We calculated the density of states near the Fermi level and change in volume per atom of 15 gallium-doped crystals with PBE, running the calculations in GPAW 26.7.0. The table gathers the results.

<table>
<tr><th>crystal</th><th>crystal structure</th><th>defect</th><th>DOS within 0.4 eV of the Fermi level (states/eV per atom)</th><th>change in volume (%)</th></tr>
<tr><td>Li</td><td>hcp</td><td>Ga-doped, cell of 36 atoms</td><td>0.444</td><td>-2.97</td></tr>
<tr><td>LiCd</td><td>WC type</td><td>Ga-doped, cell of 36 atoms</td><td>0.382</td><td>-0.89</td></tr>
<tr><td>LuInAu2</td><td>Heusler</td><td>Ga-doped, cell of 32 atoms</td><td>0.371</td><td>-0.75</td></tr>
<tr><td>SiGe2C</td><td>P3m1</td><td>Ga-doped, cell of 36 atoms</td><td>0.165</td><td>-0.57</td></tr>
<tr><td>Cd3Te2Se</td><td>C222</td><td>Ga-doped, cell of 24 atoms</td><td>0.115</td><td>-0.22</td></tr>
<tr><td>NbC</td><td>zinc blende</td><td>Ga-doped, cell of 32 atoms</td><td>0.490</td><td>-0.15</td></tr>
<tr><td>Zr2AlAsTe2</td><td>P-4m2</td><td>Ga-doped, cell of 24 atoms</td><td>0.218</td><td>-0.13</td></tr>
<tr><td>PdIrGe</td><td>P4/nmm</td><td>Ga-doped, cell of 24 atoms</td><td>0.717</td><td>-0.08</td></tr>
<tr><td>Mo3Ge</td><td>Pm-3n</td><td>Ga-doped, cell of 32 atoms</td><td>0.520</td><td>0.04</td></tr>
<tr><td>Si3Ge4Sn</td><td>R3m</td><td>Ga-doped, cell of 32 atoms</td><td>0.091</td><td>0.23</td></tr>
<tr><td>Cr3Si</td><td>Pm-3n</td><td>Ga-doped, cell of 32 atoms</td><td>0.712</td><td>0.66</td></tr>
<tr><td>Co2NiSi6</td><td>P-3m1</td><td>Ga-doped, cell of 36 atoms</td><td>0.284</td><td>0.84</td></tr>
<tr><td>NbSiC2</td><td>P6_3mc</td><td>Ga-doped, cell of 32 atoms</td><td>0.370</td><td>1.31</td></tr>
<tr><td>BeGeAs2</td><td>R3m</td><td>Ga-doped, cell of 28 atoms</td><td>0.119</td><td>2.94</td></tr>
<tr><td>FeCoSi4</td><td>R-3m</td><td>Ga-doped, cell of 24 atoms</td><td>0.430</td><td>3.29</td></tr>
</table>

Plotting change in volume per atom against density of states near the Fermi level for these crystals would give no clear trend. Scanning the change in volume per atom column, you will find the largest value for Ga-doped FeCoSi4, at 3.29 %, and the smallest for Ga-doped Li, at -2.97 %.